### Crystals of space group P3m1 that contain sulfur compared by lattice parameter a, band gap and density

This table covers 13 crystals of space group P3m1 that contain sulfur. Their lattice parameter a, band gap and density were calculated in CP2K 2026.2 at the PBE+D3(BJ) level.

\begin{tabular}{lrrr}
\hline
crystal & a (Å) & band gap (eV) & density (g/cm³) \\
\hline
GaTlSeS & 3.876 & 0.2 & 6.10 \\
Ge2SeS3 & 3.468 & 0.0 & 4.42 \\
Hg2SeS & 4.287 & 0.0 & 7.60 \\
CdPbS2 & 4.226 & 1.2 & 5.24 \\
Cd2SeS & 4.254 & 0.7 & 5.11 \\
GaHgSeS & 4.097 & 0.0 & 5.94 \\
ZnHgTeS & 4.168 & 0.0 & 6.57 \\
Al4Te2SeS & 3.860 & 0.9 & 3.71 \\
Zn2SeS & 3.902 & 1.5 & 4.74 \\
CdCuS2 & 3.866 & 0.0 & 4.77 \\
Hg2TeS & 4.407 & 0.0 & 7.60 \\
Ga4TeSeS2 & 3.780 & 0.3 & 4.68 \\
AlIn2Te2S2 & 4.265 & 0.0 & 4.96 \\
\hline
\end{tabular}

Crystals with a higher density tend to have a larger lattice parameter a as well. Despite a density of 6.10 g/cm³, higher than the 4.96 g/cm³ of AlIn2Te2S2, GaTlSeS has a lattice parameter a of 3.876 Å, which is smaller than the 4.265 Å of AlIn2Te2S2. Here too the tendency fails, for GaHgSeS and Cd2SeS. GaHgSeS has the higher density (5.94 g/cm³ against 5.11 g/cm³), and still its lattice parameter a is smaller (4.097 Å against 4.254 Å for Cd2SeS).

Some of these crystals exist only on paper, and calculations like these cannot tell which ones can be made.